### Films with (110) faces: computed electron affinity, ionisation energy and band gap

We calculate the electron affinity, ionisation energy and band gap of 9 films with (110) faces with LDA, using Quantum ESPRESSO 7.5, and collect the results in the table below.

```
crystal        crystal structure                     film  electron affinity (eV)  ionisation energy (eV)  band gap (eV)
CdO(110)                       –  14 Å, Cd at the surface                   5.793                    6.04            0.2
MgCd3O4(110)                   –  14 Å, Mg at the surface                   5.072                    5.43            0.4
GaCuSe2(110)               I-42d                    5.9 Å                   4.965                    5.49            0.5
InSb(110)                      –   9 Å, Sb at the surface                   4.066                    4.75            0.7
MgZnO2(110)               P4/mmm                    6.3 Å                   3.452                    4.74            1.3
ZnTe(110)            zinc blende                   10.6 Å                   3.625                    5.25            1.6
RbKNa2H4(110)                  –  10 Å, Rb at the surface                   0.958                    3.27            2.3
KNaH2(110)                     –   10 Å, K at the surface                   1.364                    3.90            2.5
SiO2(110)                    I-4                    6.2 Å                   4.725                    8.17            3.4
```

SiO2(110) gives the highest ionisation energy, 8.17 eV. At the other end, RbKNa2H4(110) gives 3.27 eV. Crystals with a larger electron affinity mostly have a higher ionisation energy as well.

MgCd3O4(110) departs from this tendency. Its electron affinity is larger than that of SiO2(110) (5.072 eV against 4.725 eV), but its ionisation energy is lower (5.43 eV against 8.17 eV). Averaging over the 4 crystals that contain oxygen, we obtain an ionisation energy of 6.09 eV. The remaining crystals average 4.53 eV.